# Densities of states near the Fermi level across crystals that contain silicon

For 15 crystals that contain silicon, densities of states near the Fermi level were calculated with PBEsol, using GPAW. The results are tabulated below. The crystal structures used here had been relaxed with PBE. Atomic masses were taken from the formulas. They are not calculation output.

```
crystal,structure,DOS within 0.2 eV of the Fermi level (states/eV per atom),mean atomic mass (u)
V4Si3Ge,Pmmm,0.720,45.1
TiVSi4,Amm2,0.530,35.2
LaNiSi2,Cmcm,0.444,63.4
CoNiIr2Si4,Pm,0.303,76.8
TiMoSi2,Pmn2_1,0.495,50.0
ZrHfSi4,F222,0.319,63.7
Si3GeC2,I-4m2,0.200,30.2
HfVSi,half-Heusler,1.266,85.8
CoNiSi4,P4/mmm,0.196,38.3
ZrTiSi4,Amm2,0.239,41.9
Pd3IrSi4,Pm,0.238,78.0
Si2Pb,P3m1,0.107,87.8
PdIrSiGe,Pmn2_1,0.213,99.8
NbSi3Ge2C2,P3m1,0.274,43.3
SnGeSiC,P-4m2,0.218,57.9
```

Sorting by density of states near the Fermi level gives no recognisable pattern in mean atomic mass. Averaged over the 3 crystals that contain vanadium, density of states near the Fermi level is 0.839 states/eV per atom. Over the remaining crystals it is 0.271 states/eV per atom.